### Crystals that contain selenium: formation energy and band gap

For 12 crystals that contain selenium, the formation energy and band gap were calculated with PBE+D3(BJ) using SIESTA, and the results are given below. The mean atomic mass is not a calculated result but follows from the formula.

```
crystal	mean atomic mass (u)	formation energy (eV/atom)	band gap (eV)
ZnGa2Se4 (Aem2)	74.4	-0.610	1.247
Zn10TeSe8S (Cm)	72.3	-0.574	1.106
InSe (C2/m)	96.9	-0.523	0.593
SnSeS (Cm)	76.6	-0.472	0.642
Ga2TeSe (P-6m2)	86.5	-0.430	0.210
Bi2TeSeS (R3m)	131.3	-0.421	0.217
GeSnSe3S (Cm)	76.7	-0.317	0.172
Sb2Se3 (R-3m)	96.1	-0.295	0.000
InSb3Te4Se2 (Cm)	114.8	-0.202	0.000
Hg6Te4SeS (C222)	152.1	-0.180	0.000
GeAsSe (Pnna)	75.5	-0.135	1.345
Te5Se (C2)	119.5	0.008	0.000
```

At nearly equal mean atomic mass, 76.6 u for SnSeS and 75.5 u for GeAsSe, the two crystals differ clearly in band gap, with 0.642 eV and 1.345 eV. A higher mean atomic mass is, as a rule, accompanied by a smaller band gap. The tendency does not hold for Bi2TeSeS and Sb2Se3. Although the mean atomic mass of Bi2TeSeS, 131.3 u, is higher than that of Sb2Se3, 96.1 u, its band gap of 0.217 eV is larger than the 0.000 eV of Sb2Se3.